## Bismuth-doped crystals: gap between filled and empty levels and maximum atomic spin moment from calculation

For each of 13 bismuth-doped crystals, the following table gives the gap between filled and empty levels and maximum atomic spin moment as calculated with mBJ in VASP. Structural relaxation had been carried out separately with r2SCAN, prior to the calculations reported here.

```
crystal     crystal structure                      defect  gap between filled and empty levels (eV)  max. spin moment of an atom (μB)
SnC               zinc blende  Bi-doped, cell of 32 atoms                                     0.000                              0.13
Rb2PbCl6                Fm-3m  Bi-doped, cell of 36 atoms                                     0.534                              0.14
Zr3SiO8                  Cmmm  Bi-doped, cell of 24 atoms                                     0.000                              0.14
Si5GeN8                   I-4  Bi-doped, cell of 56 atoms                                     0.949                              0.17
SiGe3O8                    P2  Bi-doped, cell of 24 atoms                                     0.000                              0.21
Si3GeO8                  Cmmm  Bi-doped, cell of 24 atoms                                     0.522                              0.21
Sr3GeO5                 P-43m  Bi-doped, cell of 36 atoms                                     1.356                              0.21
TiSnO3                   P4mm  Bi-doped, cell of 30 atoms                                     0.000                              0.27
Sr2ZnN2                I4/mmm  Bi-doped, cell of 25 atoms                                     0.702                              0.30
BeSe              zinc blende  Bi-doped, cell of 54 atoms                                     0.000                              0.46
SiSn6O8                 F-43m  Bi-doped, cell of 30 atoms                                     0.360                              0.48
MgCd2Te2Se               P3m1  Bi-doped, cell of 24 atoms                                     0.466                              0.49
BeS               zinc blende  Bi-doped, cell of 54 atoms                                     0.000                              0.51
```

Within this set, the maximum atomic spin moment does not follow the gap between filled and empty levels in any obvious way. The 4 crystals that contain germanium have a mean gap between filled and empty levels of 0.707 eV, compared with 0.229 eV for the rest.